## Summary of density of states near the Fermi level and work function across films with (11-20) faces

For 8 films with (11-20) faces, the table lists density of states near the Fermi level and work function. These are calculated values, obtained with revPBE in GPAW. The crystal structures themselves come from an earlier relaxation with PBE.

```
crystal         crystal structure                    film  DOS within 0.2 eV of the Fermi level (states/eV per atom)  work function (eV)
TaSiC2(11-20)                P3m1                   9.7 Å                                                        0.3               3.839
FeCuSeO(11-20)               P3m1                   3.5 Å                                                        0.9               4.676
MnNiAs2(11-20)                  –  7 Å, Mn at the surface                                                        0.7               4.614
Ir(11-20)                     hcp                   8.3 Å                                                        1.2               4.874
CoPtSeO(11-20)                R3m                   4.7 Å                                                        0.9               4.756
MgSnBi2(11-20)                R3m                   7.3 Å                                                        0.7               4.262
TaAlSiC(11-20)                R3m                   7.6 Å                                                        0.2               3.980
NiAs(11-20)                     –  7 Å, Ni at the surface                                                        0.6               4.775
```

Of all the crystals here, Ir(11-20) has the largest work function (4.874 eV) and TaSiC2(11-20) the smallest (3.839 eV). In most cases a higher density of states near the Fermi level goes with a larger work function, although there are exceptions. FeCuSeO(11-20) goes against this: its density of states near the Fermi level is higher than that of NiAs(11-20) (0.9 states/eV per atom against 0.6 states/eV per atom), yet its work function is smaller (4.676 eV against 4.775 eV).